# Minimum direct gaps in a set of crystals of three elements

The minimum direct gaps tabulated here were calculated for 7 crystals of three elements. The calculations used DD-PBE0 and were run in VASP 6.6.1. Each structure had already been relaxed with r2SCAN, and these calculations were performed on the resulting geometries. Unlike the other columns, the mean atomic mass is taken from the formula rather than from the calculations.

| crystal | structure | mean atomic mass (u) | minimum direct gap (eV) |
|---|---|---|---|
| BeGeN2 | I-42d | 27.4 | 4.773 |
| TiGeO4 | Cmmm | 30.7 | 2.800 |
| Al2GaP3 | I-4m2 | 36.1 | 2.457 |
| Zn2BeS3 | R3m | 39.3 | 4.183 |
| Ta3NbO10 | Cm | 56.8 | 3.388 |
| Al2GaAs3 | I-4m2 | 58.1 | 1.782 |
| Al2GaSb3 | I-4m2 | 81.5 | 1.001 |

There is a general tendency for the mean atomic mass to be lower where the minimum direct gap is larger, although the pattern is not strict. An exception is Zn2BeS3 compared with TiGeO4: although the minimum direct gap of Zn2BeS3 is larger (4.183 eV against 2.800 eV), its mean atomic mass is higher (39.3 u against 30.7 u). Splitting the table, the 3 entries that contain gallium average 1.747 eV in minimum direct gap, compared with 3.786 eV for the others.